## Sheets that contain oxygen: electron affinity, minimum direct gap and ionisation energy

The table lists electron affinity, minimum direct gap and ionisation energy for 14 sheets that contain oxygen, calculated with rVV10 in the unnamed code.

```
crystal	form	electron affinity (eV)	minimum direct gap (eV)	ionisation energy (eV)
HfW2O8	2 layers	5.34	3.76	9.03
MgH2O2	2 layers	1.24	3.39	4.64
ZnWO4	2 layers	4.49	3.39	7.67
ZnMoO4	single layer	4.81	3.00	7.71
TiGeO3	single layer	3.84	2.31	5.86
SnO	3 layers	3.32	2.31	5.15
PbO	3 layers	2.83	2.02	4.39
AuHO2	2 layers	5.35	1.65	6.68
MgMn2O8	3 layers	6.91	1.59	8.49
PdN2O6	2 layers	5.69	1.44	7.13
AgNO2	3 layers	5.77	1.29	6.58
NbBr2O	2 layers	5.01	0.96	5.83
CoAuH4O4	2 layers	3.29	0.81	3.62
PdPtTe4O10	2 layers	4.08	0.48	4.55
```

Electron affinity and ionisation energy tend to rise together. Compared with ZnMoO4, AgNO2 has the larger electron affinity (5.77 eV against 4.81 eV), yet its ionisation energy of 6.58 eV is lower than the 7.71 eV of ZnMoO4. The tendency fails for AuHO2 and ZnWO4 too: although the electron affinity of AuHO2 (5.35 eV) is larger than that of ZnWO4 (4.49 eV), its ionisation energy (6.68 eV) is lower than that of ZnWO4 (7.67 eV). At 6.91 eV, the electron affinity of MgMn2O8 is the largest electron affinity in the table. At 1.24 eV, that of MgH2O2 is the smallest electron affinity.